Computed electronic permittivity and band gap in crystals that contain oxygen

The following 9 crystals that contain oxygen are listed with their electronic permittivity and band gap, as calculated with PBE+D3(BJ) in the program Quantum ESPRESSO. Structural relaxation was done beforehand with PBE, a different method from that of the calculations themselves. The mean atomic mass requires no calculation beyond the formula, so it is not a computed result.

| crystal | structure | electronic relative permittivity | mean atomic mass (u) | band gap (eV) |
|---|---|---|---|---|
| SiO2 | P6_222 | 2.36 | 20 | 5.567 |
| SiO2 | I4_1/amd | 3.26 | 20 | 5.828 |
| SiPbO3 | cubic perovskite | 5.86 | 57 | 1.304 |
| MgZnO2 | P3m1 | 3.77 | 30 | 1.750 |
| LiNO3 | R3m | 2.27 | 14 | 2.578 |
| NaHO | P2_1/m | 2.34 | 13 | 2.883 |
| NaNO3 | R3m | 2.28 | 17 | 2.616 |
| AlAgO2 | R-3m | 5.89 | 42 | 0.798 |
| SiO2 | rutile | 3.48 | 20 | 5.082 |

The electronic permittivity generally follows the mean atomic mass. A higher mean atomic mass usually comes with a higher electronic permittivity, though not in every case. One counterexample is SiPbO3, whose mean atomic mass of 57 u is higher than that of AlAgO2 (42 u), although its electronic permittivity, 5.86, is lower than the 5.89 of AlAgO2. Among these crystals, the electronic permittivity is highest for AlAgO2 and lowest for LiNO3, at 5.89 and 2.27 respectively.